Crystals that contain iridium: net spin moments per atom

We report calculated net spin moments per atom for 11 crystals that contain iridium. Calculations used PBEsol in GPAW. Crystal structures were relaxed beforehand with PBE. The mean atomic mass is not a calculated quantity. It follows directly from the chemical formula.

```
crystal	structure	mean atomic mass (u)	net moment per atom (μB)
FeAuIr6	P4/mmm	175.8	0.354
MnAuIr2	Pmm2	159.1	0.793
NiIr3	Cu3Au type	158.8	0.348
NiCuIr	P3m1	104.8	0.190
Co2Ir	P3m1	103.4	0.000
Co2PdIrGe2	P-6m2	93.6	0.387
Fe5Rh4Ir	P4/m	88.3	2.100
Al6Co2RhIr3	P-3m1	79.9	0.000
Mn3Al3Ir2	P-6m2	78.8	1.225
Co9Rh2Ir	P-62m	77.4	1.375
Ba2MgIrO6	Fm-3m	58.7	0.235
```

The net spin moment per atom averages 1.158 μB over the 3 entries that contain rhodium and 0.442 μB over all other entries. No clear relation between net spin moment per atom and mean atomic mass is apparent in this set.